Crystals of space group C222_1 compared by band gap on the k-point mesh and lattice parameter b

Below are band gap on the k-point mesh and lattice parameter b of 9 crystals of space group C222_1, calculated with PBE+U using VASP 6.6.1. Zero stands for any gap under 0.1 eV.

| crystal | gap on the k-point mesh (eV) | b (Å) |
|---|---|---|
| V2Cu4O7 | 0.83 | 9.88 |
| Mn2BeGeO4 | 1.75 | 9.28 |
| Mn2Si2Pb2O9 | 0.99 | 10.32 |
| Rb2FeGe2O6 | 1.79 | 10.15 |
| VFeCuO4 | 0.88 | 8.91 |
| Na7GdIn4 | 0.00 | 13.14 |
| Rb3NaV2O7 | 3.69 | 10.50 |
| Lu3VO7 | 1.59 | 10.16 |
| Rb2NiSi2O6 | 3.58 | 9.96 |

Rb3NaV2O7 tops the table in band gap on the k-point mesh with 3.69 eV, while Na7GdIn4 sits at the bottom with 0.00 eV. Sorting by the band gap on the k-point mesh does not sort the lattice parameter b in any clear way.